# Crystals that contain tin: density, band gap, volume per atom and formation energy

Here is a table of 15 crystals that contain tin with their density, band gap, volume per atom and formation energy, all calculated with r2SCAN+rVV10 in the unnamed plane-wave code.

```
crystal              density (g/cm³)  band gap (eV)  volume per atom (Å³)  formation energy (eV/atom)
HfSnPb2O6 (P4/mmm)               9.8            3.0                 13.71                      -2.210
SnPbCl4 (P4/nmm)                 5.0            2.1                 25.90                      -1.225
BaSn2PbO6 (P4/mmm)               8.2            2.0                 13.69                      -2.092
AlSnTe3 (P-31m)                  5.4            0.8                 32.28                      -0.280
K2SnPbI6 (P4/mmm)                4.0            0.8                 48.04                      -1.178
SnPbSeS (Pmc2_1)                 6.9            0.8                 26.47                      -0.614
Hf2SnSe6 (P-3m1)                 6.8            0.7                 25.63                      -1.176
SiGeSn (C2/m)                    4.8            0.2                 25.20                       0.075
MgSn5O6 (Pmm2)                   5.8            0.2                 17.12                      -1.597
Ni6Cu2PdSn3 (P-3m1)             10.0            0.0                 13.07                      -0.150
MnRu5Sn6 (C2/m)                  9.0            0.0                 19.46                      -0.108
InCuSn2 (P4/mmm)                 7.8            0.0                 22.27                       0.288
Ni2CuSn (Pmmm)                   9.7            0.0                 12.82                      -0.080
Zn2Sn3O5 (R-3m)                  7.2            0.0                 13.10                      -1.008
CuAuSn6Bi2 (C2)                  9.1            0.0                 25.41                       0.073
```

Crystals with a larger volume per atom tend to have a lower density, though this is a tendency rather than a strict rule. The trend does not hold everywhere. SnPbSeS has a larger volume per atom than SiGeSn (26.47 Å³ vs. 25.20 Å³), and still its density (6.9 g/cm³) is higher than that of SiGeSn (4.8 g/cm³). Why is SnPbSeS denser than SiGeSn when its atoms have more room? Because its atoms are heavier on average, 109.2 u against 73.1 u. Density is mean atomic mass divided by volume per atom, and here the larger mass outweighs the larger volume. With volumes per atom of 25.90 Å³ and 25.41 Å³, SnPbCl4 and CuAuSn6Bi2 are very close in volume per atom. Their densities, 5.0 g/cm³ and 9.1 g/cm³, are not. The highest density in the table belongs to Ni6Cu2PdSn3 (10.0 g/cm³), and the lowest to K2SnPbI6 (4.0 g/cm³). Among the crystals, 4 contain copper. Their average density is 9.2 g/cm³, against 6.6 g/cm³ for the rest of the table.